Calculated band gaps of crystals of space group R3c

For 7 crystals of space group R3c we have calculated the band gaps with optB88-vdW, using CP2K, and the results are collected in the following table. A word on the structures: they were relaxed with r2SCAN before the calculations reported here. The mean atomic mass needs no calculation of this kind, since the formula determines it.

| crystal | mean atomic mass (u) | band gap (eV) |
|---|---|---|
| Cu3PS3 | 45 | 1.2 |
| Ag3AsSe3 | 91 | 0.8 |
| Au3PS3 | 103 | 1.7 |
| Au3AsSe3 | 129 | 1.1 |
| Ag3PS3 | 64 | 1.3 |
| Na3AsSe3 | 54 | 1.7 |
| Cu3AsSe3 | 72 | 0.3 |

The band gap and the mean atomic mass do not appear to be related in any clear way for these crystals. Along the series Cu3PS3 1.2 eV, Ag3PS3 1.3 eV, Au3PS3 1.7 eV, in which a single element moves down its group, the band gap goes up with every step.